Crystals with the cubic perovskite structure that contain oxygen and their calculated volume per atom, density and maximum atomic spin moment

The following table holds calculated values. It gives the volume per atom, density and maximum atomic spin moment for 16 crystals with the cubic perovskite structure that contain oxygen. The calculations used PBEsol in VASP. The formula of each crystal gives its mean atomic mass. No calculation is involved in that value.

| crystal | volume per atom (Å³) | mean atomic mass (u) | density (g/cm³) | max. spin moment of an atom (μB) |
|---|---|---|---|---|
| GdGaO3 | 11.0 | 54.99 | 8.3 | 6.779 |
| NdVO3 | 11.0 | 48.64 | 7.3 | 3.169 |
| NdIrO3 | 12.3 | 76.89 | 10.4 | 3.149 |
| NdMnO3 | 10.9 | 49.44 | 7.6 | 3.084 |
| LaMnO3 | 11.3 | 48.37 | 7.1 | 3.082 |
| NdCoO3 | 10.4 | 50.23 | 8.0 | 2.873 |
| FePbO3 | 11.2 | 62.21 | 9.2 | 2.718 |
| LaCrO3 | 11.4 | 47.78 | 7.0 | 2.601 |
| PrCrO3 | 10.9 | 48.18 | 7.3 | 2.354 |
| CaCoO3 | 10.2 | 29.40 | 4.8 | 1.770 |
| MgCoO3 | 9.7 | 26.25 | 4.5 | 1.733 |
| SrCrO3 | 10.8 | 37.52 | 5.7 | 1.549 |
| MgCrO3 | 9.9 | 24.86 | 4.2 | 1.289 |
| LaCoO3 | 10.8 | 49.17 | 7.6 | 1.218 |
| AlCoO3 | 9.4 | 26.78 | 4.7 | 0.681 |
| RuBiO3 | 12.1 | 71.61 | 9.8 | 0.655 |

Crystals with a higher mean atomic mass mostly have a larger volume per atom as well. Compare NdCoO3 with LaCrO3. The mean atomic mass is higher for NdCoO3 (50.23 u against 47.78 u). The volume per atom is smaller for NdCoO3 (10.4 Å³ against 11.4 Å³). This runs against the tendency. The largest volume per atom belongs to NdIrO3. The smallest volume per atom belongs to AlCoO3. Of the crystals in the table, 5 contain cobalt. For these, the volume per atom averages 10.1 Å³. For the rest, it averages 11.2 Å³.